Below are the Debye temperature and volume per atom for 6 crystals that contain chlorine. All values are my own calculations, done with vdW-DF-cx in SIESTA 5.4.2.

```
crystal                     elastic Debye temperature (K)  volume per atom (Å³)
CsSnCl3 (cubic perovskite)                          186.4                34.788
K5ICl4 (R-3m)                                       203.3                33.665
Cs3RbCl4 (Im-3m)                                    191.1                31.809
CsRb3Cl4 (Im-3m)                                    210.7                29.987
KHgCl3 (cubic perovskite)                           198.6                28.166
LaYCl6 (P-6)                                        271.1                24.586
```

CsSnCl3 has the largest volume per atom in the table, 34.788 Å³, and LaYCl6 has the smallest volume per atom, 24.586 Å³. As a rule in this table, a larger volume per atom goes together with a lower Debye temperature. I note K5ICl4 against Cs3RbCl4 as an exception: the volume per atom is 33.665 Å³ vs. 31.809 Å³, so the volume per atom of K5ICl4 is larger, while its Debye temperature, 203.3 K, is higher than the 191.1 K I get for Cs3RbCl4. Averaged over the 3 crystals that contain caesium, the volume per atom is 32.195 Å³. For the rest it is 28.806 Å³.